# Table of maximum atomic spin moment and maximum gap near the Fermi level for point defects in crystals that contain oxygen

For 14 point defects in crystals that contain oxygen, maximum atomic spin moment and maximum gap near the Fermi level were calculated with PBE+U using SIESTA 5.4.2. The results are listed below. Geometries come from an earlier relaxation with PBEsol.

```json
[
  {"crystal": "MnCr2O4", "crystal structure": "spinel", "defect": "Cr vacancy, cell of 27 atoms", "max. spin moment of an atom (μB)": 4.49, "max. gap near the Fermi level (eV)": 1.322},
  {"crystal": "InFe3O6", "crystal structure": "R3", "defect": "O vacancy (site 2 of 2), cell of 39 atoms", "max. spin moment of an atom (μB)": 4.17, "max. gap near the Fermi level (eV)": 0.535},
  {"crystal": "Mn2ZnO4", "crystal structure": "I4_1/amd", "defect": "Li interstitial, cell of 29 atoms", "max. spin moment of an atom (μB)": 4.12, "max. gap near the Fermi level (eV)": 0.683},
  {"crystal": "CuCrO2", "crystal structure": "C2/m", "defect": "Pb-doped, cell of 32 atoms", "max. spin moment of an atom (μB)": 2.81, "max. gap near the Fermi level (eV)": 0.928},
  {"crystal": "AlGaO3", "crystal structure": "Cm", "defect": "Ti-doped, cell of 30 atoms", "max. spin moment of an atom (μB)": 0.89, "max. gap near the Fermi level (eV)": 2.222},
  {"crystal": "BaTiO3", "crystal structure": "R3m", "defect": "4.76% N", "max. spin moment of an atom (μB)": 0.73, "max. gap near the Fermi level (eV)": 1.419},
  {"crystal": "CaCO3", "crystal structure": "R-3c", "defect": "25% Cu", "max. spin moment of an atom (μB)": 0.72, "max. gap near the Fermi level (eV)": 2.711},
  {"crystal": "BaSrTi2O6", "crystal structure": "I4mm", "defect": "N-doped, cell of 30 atoms", "max. spin moment of an atom (μB)": 0.63, "max. gap near the Fermi level (eV)": 1.300},
  {"crystal": "ZrHfTi2O8", "crystal structure": "Pm", "defect": "Sb-doped, cell of 24 atoms", "max. spin moment of an atom (μB)": 0.32, "max. gap near the Fermi level (eV)": 1.898},
  {"crystal": "ZnWO4", "crystal structure": "F-43m", "defect": "12.5% V", "max. spin moment of an atom (μB)": 0.26, "max. gap near the Fermi level (eV)": 4.125},
  {"crystal": "Na3CuO2", "crystal structure": "Ibam", "defect": "Cu vacancy, cell of 23 atoms", "max. spin moment of an atom (μB)": 0.24, "max. gap near the Fermi level (eV)": 1.454},
  {"crystal": "Li4CrMoO8", "crystal structure": "Amm2", "defect": "Li vacancy (site 2 of 3), cell of 27 atoms", "max. spin moment of an atom (μB)": 0.23, "max. gap near the Fermi level (eV)": 2.792},
  {"crystal": "Li4GeO4", "crystal structure": "Cmcm", "defect": "Al-doped, cell of 36 atoms", "max. spin moment of an atom (μB)": 0.22, "max. gap near the Fermi level (eV)": 4.180},
  {"crystal": "CuPb2H4Cl2O4", "crystal structure": "P4mm", "defect": "Pb vacancy, cell of 25 atoms", "max. spin moment of an atom (μB)": 0.00, "max. gap near the Fermi level (eV)": 2.624}
]
```

Of all entries, Al-doped Li4GeO4 shows the largest maximum gap near the Fermi level and the O vacancy in InFe3O6 the smallest: 4.180 eV against 0.535 eV. The table shows a tendency for maximum atomic spin moment to be smaller where maximum gap near the Fermi level is larger. The tendency does not hold for CaCO3 with 25% Cu and the Cu vacancy in Na3CuO2. With maximum gap near the Fermi level values of 2.711 eV and 1.454 eV, the maximum atomic spin moment of CaCO3 with 25% Cu is larger: 0.72 μB against 0.24 μB. The Cr vacancy in MnCr2O4 (maximum gap near the Fermi level 1.322 eV, maximum atomic spin moment 4.49 μB) and N-doped BaSrTi2O6 (maximum gap near the Fermi level 1.300 eV, maximum atomic spin moment 0.63 μB) match closely in maximum gap near the Fermi level but not in maximum atomic spin moment.